## Poisson's ratio and formation energy of crystals of space group Pm-3 from calculation

Below are the calculated Poisson's ratio and formation energy of 9 crystals of space group Pm-3. All values come from SevenNet-l3i5 calculations in SevenNet 0.13.0.

| crystal | Poisson's ratio | formation energy (eV/atom) |
|---|---|---|
| V6NiSi | 0.3615 | −0.3167 |
| Ti6InSn | 0.3979 | −0.2698 |
| V6NiGe | 0.3907 | −0.2432 |
| Ta6AlSi | 0.3271 | −0.1993 |
| Nb6InPt | 0.3770 | −0.1901 |
| AlInMo6 | 0.3730 | −0.0911 |
| V6FeAu | 0.3686 | −0.0841 |
| V6NiSn | 0.3952 | −0.0621 |
| FeNiW6 | 0.3311 | 0.1587 |

The Poisson's ratio ranges from 0.3271 for Ta6AlSi to 0.3979 for Ti6InSn. Within this set, knowing the Poisson's ratio of a crystal says little about its formation energy. Ti6InSn and V6NiSn have almost the same Poisson's ratio (0.3979 and 0.3952) but clearly different formation energy (−0.2698 eV/atom and −0.0621 eV/atom).